Listed below are 11 crystals that contain germanium together with their longitudinal speed of sound, Debye temperature, shear modulus and volume per atom. These values were obtained from MACE-MPA-0 calculations in MACE.

```
crystal      structure  longitudinal speed of sound (km/s)  elastic Debye temperature (K)  shear modulus (GPa)  volume per atom (Å³)
GeSn3C2           P3m1                               4.207                          232.4                 22.1                19.996
BaPdSiGe2         I4mm                               4.087                          263.4                 31.2                21.670
GePb6C5           P31m                               3.517                          229.7                 33.1                20.776
Ge2O3           P2_1/c                               5.493                          449.1                 52.0                11.606
Si6GeSnC4           P1                               7.144                          516.8                 56.4                14.036
CoPtGe2         Pmn2_1                               4.519                          315.4                 60.1                15.019
Co3Pd3Si2Ge         Pm                               5.449                          371.4                 60.2                13.115
NdMn6Si5Ge        P6mm                               5.830                          471.3                 74.6                13.822
HfGeO4          I4_1md                               6.304                          511.9                 92.7                11.218
Hf2SiGeO8          I-4                               6.670                          535.5                 96.5                10.254
Si2GeSnO8         Immm                               8.768                          786.4                138.5                 9.564
```

Of the crystals in the table, Si2GeSnO8 has the highest shear modulus, at 138.5 GPa, and GeSn3C2 has the lowest, at 22.1 GPa. In general, crystals with a higher shear modulus have a smaller volume per atom, although the relation is not strict. This does not hold for CoPtGe2 and Ge2O3. The shear modulus is 60.1 GPa for CoPtGe2 and 52.0 GPa for Ge2O3, whereas the volume per atom is 15.019 Å³ for CoPtGe2 and 11.606 Å³ for Ge2O3, so that the volume per atom of CoPtGe2 is larger. Averaged over the 4 crystals that contain oxygen, the shear modulus is 94.9 GPa. For the others, the average is 48.2 GPa.